Computed formation energy and volume per atom for a set of crystals of space group R3m

We begin with a table of 9 crystals of space group R3m. It shows the formation energy and volume per atom of each crystal, calculated in SevenNet 0.13.0 with SevenNet-l3i5+D3(BJ).

```
crystal,formation energy (eV/atom),volume per atom (Å³)
MgGaInO4,-2.0847,11.83
PbTiO3,-2.3646,12.59
Si3CO8,-2.1853,15.22
Zn3CdHgS5,-0.6712,21.82
Zn3HgPbS5,-0.5966,23.09
Zn4CdSe5,-0.6326,23.83
GaSe,-0.5633,24.54
ScAgTe2,-0.7654,28.52
GePbAs2,0.0780,29.21
```

- Of the crystals in the table, GePbAs2 has the largest volume per atom, 29.21 Å³, and MgGaInO4 has the smallest, 11.83 Å³.
- There is a general tendency for the formation energy to be higher where the volume per atom is larger.
- The tendency does not hold for every pair. Compare ScAgTe2 and Zn3HgPbS5: ScAgTe2 has the larger volume per atom (28.52 Å³ against 23.09 Å³), while its formation energy is lower (-0.7654 eV/atom against -0.5966 eV/atom).